Calculations with PBE in GPAW 26.7.0 gave the minimum direct gaps of 9 crystals of space group P2_1 that contain oxygen. The table shows the results. The crystal structures had been relaxed with r2SCAN before these calculations. The formula alone gives the mean atomic mass. No calculation is needed for it.

| crystal | mean atomic mass (u) | minimum direct gap (eV) |
|---|---|---|
| TiSiN2O | 23.99 | 2.515 |
| SiGeO4 | 27.45 | 4.756 |
| SiGeN2O | 28.95 | 3.935 |
| ZrTiO4 | 33.85 | 2.527 |
| SiGeP2O | 35.73 | 1.589 |
| ZrGeO4 | 37.98 | 3.233 |
| HfTiO4 | 48.39 | 2.591 |
| SiGeAs2O | 53.31 | 1.254 |
| ZrHfO4 | 55.62 | 3.653 |

The mean atomic mass and the minimum direct gap show no clear relation in this table.